**Volume per atom, effective hole mass and density calculated for crystals that contain tin**

For 20 crystals that contain tin, the volume per atom, effective hole mass and density were calculated with r2SCAN using GPAW 26.7.0 and are given below. The column with the mean atomic mass follows from the formula alone.

```
crystal	structure	volume per atom (Å³)	hole mass (mₑ)	density (g/cm³)	mean atomic mass (u)
ZrHfSnO6	P3m1	10.856	0.954	8.233	53.8
CsKSn2P2	P3m1	31.598	0.467	4.129	78.6
HfSnO3	cubic perovskite	14.019	0.420	8.178	69.0
ZrSnPb2O6	P4mm	14.081	0.985	8.495	72.0
SnC	P6_3mc	15.961	0.240	6.800	65.4
Si2GeSnO8	Imm2	9.275	1.365	5.602	31.3
LiAlSn	half-Heusler	22.016	0.117	3.837	50.9
SiGeSn2	P-4m2	27.860	0.047	5.038	84.5
ZrTiSn2O6	P4mm	13.664	0.516	5.742	47.3
ZnCdSn2O6	R3	12.115	2.645	7.007	51.1
Si3Ge5Sn2	Imm2	24.018	0.097	4.735	68.5
TiSnPb2O6	Pmm2	13.213	0.601	8.508	67.7
Ca2TiSnO6	P4/mmm	12.213	1.168	4.660	34.3
SnTe	P6_3/mmc	40.300	0.086	5.074	123.2
Si5Ge6Sn	Pm	22.514	0.145	4.271	57.9
Hf2SnPbO6	Amm2	14.322	0.617	9.031	77.9
GeSn6C5	P31m	17.659	0.167	6.621	70.4
Ga2SnTe	I-42d	29.796	0.067	5.375	96.4
SiGe2SnO8	P-1	9.576	1.367	6.070	35.0
CdSnS2	P-4m2	29.347	0.778	4.176	73.8
```

The effective hole mass ranges from 0.047 mₑ for SiGeSn2 to 2.645 mₑ for ZnCdSn2O6. As a tendency, the effective hole mass is smaller for the crystals with a larger volume per atom.

The tendency fails for CdSnS2 and SnC. Although CdSnS2 has the larger volume per atom, 29.347 Å³ against 15.961 Å³, its effective hole mass of 0.778 mₑ is larger than the 0.240 mₑ of SnC. A mean effective hole mass of 1.064 mₑ is found for the 10 crystals that contain oxygen, against 0.221 mₑ for the remaining ones.